Below are the formation energy and density for 8 crystals that contain mercury. All values come from PBEsol calculations that I ran in VASP.

| crystal | formation energy (eV/atom) | density (g/cm³) |
|---|---|---|
| Zn2CdHgSe2S2 (P3m1) | -0.537 | 5.82 |
| Zn2Hg2Te3Se (Pm) | -0.286 | 6.93 |
| TiCu2HgTe4 (I-42m) | -0.190 | 6.54 |
| CaHfAg7Hg3 (Pm) | -0.079 | 11.48 |
| BeHg2PbTe4 (R3m) | -0.097 | 6.97 |
| Cu2HgSiTe4 (Aem2) | -0.062 | 6.55 |
| MgZnHg2S4 (Pmm2) | -0.627 | 5.57 |
| Hg6Se5S (P3m1) | -0.186 | 7.93 |

Sorting the table by formation energy puts most crystals in a similar order by density, so a higher formation energy usually means a higher density. An example against the trend: Cu2HgSiTe4 has a higher formation energy than Hg6Se5S, -0.062 eV/atom compared with -0.186 eV/atom, and still a lower density, 6.55 g/cm³ compared with 7.93 g/cm³. The density ranges from 5.57 g/cm³ for MgZnHg2S4 to 11.48 g/cm³ for CaHfAg7Hg3.